# Calculated mean nearest-neighbour distance, minimum direct gap and formation energy for crystals of space group R3m that contain oxygen

The table lists mean nearest-neighbour distance, minimum direct gap and formation energy for 14 crystals of space group R3m that contain oxygen. I calculated every value with PBE, running SIESTA 5.4.2.

```json
[
  {"crystal": "Zn4GeO5", "mean nearest-neighbour distance (Å)": 2.014, "minimum direct gap (eV)": 1.000, "formation energy (eV/atom)": -1.398},
  {"crystal": "Mg3ScGaO6", "mean nearest-neighbour distance (Å)": 1.996, "minimum direct gap (eV)": 2.461, "formation energy (eV/atom)": -2.699},
  {"crystal": "ScZnAlO4", "mean nearest-neighbour distance (Å)": 1.952, "minimum direct gap (eV)": 3.303, "formation energy (eV/atom)": -2.794},
  {"crystal": "K2TaNbO6", "mean nearest-neighbour distance (Å)": 2.107, "minimum direct gap (eV)": 2.071, "formation energy (eV/atom)": -2.687},
  {"crystal": "ZnAlGaO4", "mean nearest-neighbour distance (Å)": 1.953, "minimum direct gap (eV)": 1.880, "formation energy (eV/atom)": -2.024},
  {"crystal": "KLiTa2O6", "mean nearest-neighbour distance (Å)": 2.026, "minimum direct gap (eV)": 2.582, "formation energy (eV/atom)": -2.784},
  {"crystal": "SrMgSO", "mean nearest-neighbour distance (Å)": 2.526, "minimum direct gap (eV)": 2.200, "formation energy (eV/atom)": -2.131},
  {"crystal": "ScZnGaO4", "mean nearest-neighbour distance (Å)": 1.995, "minimum direct gap (eV)": 2.366, "formation energy (eV/atom)": -2.353},
  {"crystal": "ScInCdO4", "mean nearest-neighbour distance (Å)": 2.140, "minimum direct gap (eV)": 1.220, "formation energy (eV/atom)": -2.120},
  {"crystal": "Mg2Cd3O5", "mean nearest-neighbour distance (Å)": 2.093, "minimum direct gap (eV)": 0.417, "formation energy (eV/atom)": -1.648},
  {"crystal": "MgGa2O4", "mean nearest-neighbour distance (Å)": 1.970, "minimum direct gap (eV)": 2.169, "formation energy (eV/atom)": -2.092},
  {"crystal": "Mg3AlGaO6", "mean nearest-neighbour distance (Å)": 1.971, "minimum direct gap (eV)": 2.768, "formation energy (eV/atom)": -2.460},
  {"crystal": "BaMgSO", "mean nearest-neighbour distance (Å)": 2.578, "minimum direct gap (eV)": 2.509, "formation energy (eV/atom)": -2.015},
  {"crystal": "Mg2Zn3O5", "mean nearest-neighbour distance (Å)": 1.999, "minimum direct gap (eV)": 1.466, "formation energy (eV/atom)": -1.954}
]
```

- On the whole, the formation energy falls as the minimum direct gap rises in this table.
- Against this, BaMgSO has a larger minimum direct gap than K2TaNbO6 (2.509 eV against 2.071 eV), while its formation energy is higher: -2.015 eV/atom against -2.687 eV/atom.
- Take Mg3ScGaO6 and BaMgSO. Their minimum direct gap is almost equal (2.461 eV against 2.509 eV), while their formation energy differs clearly (-2.699 eV/atom against -2.015 eV/atom).
- ScZnAlO4 has the largest minimum direct gap in the table, at 3.303 eV, and Mg2Cd3O5 the smallest, at 0.417 eV.
- Averaged over the 3 crystals that contain aluminium, the minimum direct gap comes to 2.650 eV. For the rest it is 1.860 eV.